**Silver-doped crystals and their calculated distance to the site's neighbours and substitution energy**

The table below lists the distance to the site's neighbours and substitution energy of 15 silver-doped crystals, calculated at the PBE level with VASP 6.6.1.

```
crystal     crystal structure                                                                defect  mean distance to neighbours (Å)  substitution energy (eV)
TlBi2                  P6/mmm                                            Ag-doped, cell of 36 atoms                             3.62                     0.540
Ca2Sn                    Pnma                                            Ag-doped, cell of 24 atoms                             3.09                     0.823
TaAl5CuW               P4/mmm                                            Ag-doped, cell of 32 atoms                             2.82                     0.933
Pd                        fcc                                            Ag-doped, cell of 27 atoms                             2.80                    -0.039
Cu2Sb                  P4/nmm   Ag-doped, −1.5% biaxial strain in the (001) plane, cell of 24 atoms                             2.78                     0.441
PdSe2                    Pa-3                                            Ag-doped, cell of 24 atoms                             2.77                     0.592
Hg2TeSe                   R3m                                            Ag-doped, cell of 28 atoms                             2.72                     0.451
SrZrGa4Pd4               P4mm                                            Ag-doped, cell of 30 atoms                             2.69                     1.052
Co3RhSi4                   R3  Ag-doped, +1.6% biaxial strain in the (0001) plane, cell of 32 atoms                             2.66                     3.174
Ni3Pt              Cu3Au type                                            Ag-doped, cell of 32 atoms                             2.61                     1.079
Mg2Cd4SeS5               P3m1                                            Ag-doped, cell of 36 atoms                             2.60                     3.301
PdPtSi           half-Heusler                                            Ag-doped, cell of 24 atoms                             2.55                     1.618
LaRu2Si2               I4/mmm                                            Ag-doped, cell of 25 atoms                             2.54                     1.512
MgCdSn2O6                  R3                                            Ag-doped, cell of 40 atoms                             2.31                     6.329
Mg3Zn2CdO6               P3m1                                            Ag-doped, cell of 36 atoms                             2.25                     6.164
```

Across the table, the distance to the site's neighbours generally runs opposite to the substitution energy: where the substitution energy is higher, the distance to the site's neighbours is usually smaller. Not all pairs follow the trend. For Ag-doped TaAl5CuW, the substitution energy is higher than for Ag-doped Hg2TeSe (0.933 eV against 0.451 eV), while the distance to the site's neighbours of Ag-doped TaAl5CuW (2.82 Å) is larger than that of Ag-doped Hg2TeSe (2.72 Å). The defects are neutral. Their energies refer to the exchange of atoms with the pure elements.